Crystals that contain hafnium: calculated Debye temperature, minimum optical phonon frequency and density of states near the Fermi level

In this example we computed the Debye temperature, minimum optical phonon frequency and density of states near the Fermi level of 11 crystals that contain hafnium. Every calculation used PBE and was run in SIESTA 5.4.2.

| crystal | structure | elastic Debye temperature (K) | min. optical phonon at Γ (cm⁻¹) | DOS within 0.2 eV of the Fermi level (states/eV per atom) |
|---|---|---|---|---|
| HfAg3 | Cu3Au type | 177.5 | 84 | 1.17 |
| LaZrHf2 | Pmm2 | 203.0 | 56 | 1.19 |
| LuZrHf2 | Pmm2 | 255.5 | 69 | 0.80 |
| HfCuN2 | P3m1 | 384.8 | 83 | 0.87 |
| HfWO4 | P4/mmm | 482.2 | 82 | 0.78 |
| Hf2CN | P4/mmm | 552.7 | 151 | 0.22 |
| HfTaC2 | P4/mmm | 572.5 | 159 | 0.27 |
| Hf2TiCN2 | P-3m1 | 588.7 | 114 | 0.35 |
| HfTiN2 | P4/mmm | 618.8 | 204 | 0.42 |
| HfNbC2 | P4/mmm | 635.8 | 185 | 0.30 |
| HfTiC2 | P4/mmm | 646.4 | 221 | 0.15 |

As a rule, a higher Debye temperature went along with a higher minimum optical phonon frequency in this table. The rule was a tendency, and it had exceptions. The trend did not hold for every pair. LuZrHf2 had the higher Debye temperature (255.5 K against 177.5 K), yet its minimum optical phonon frequency (69 cm⁻¹) was lower than that of HfAg3 (84 cm⁻¹). Looking down the Debye temperature column, we found the largest value for HfTiC2 (646.4 K) and the smallest for HfAg3 (177.5 K). Averaged over the 5 crystals that contain carbon, the Debye temperature was 599.2 K. Averaged over the others, it was 353.6 K.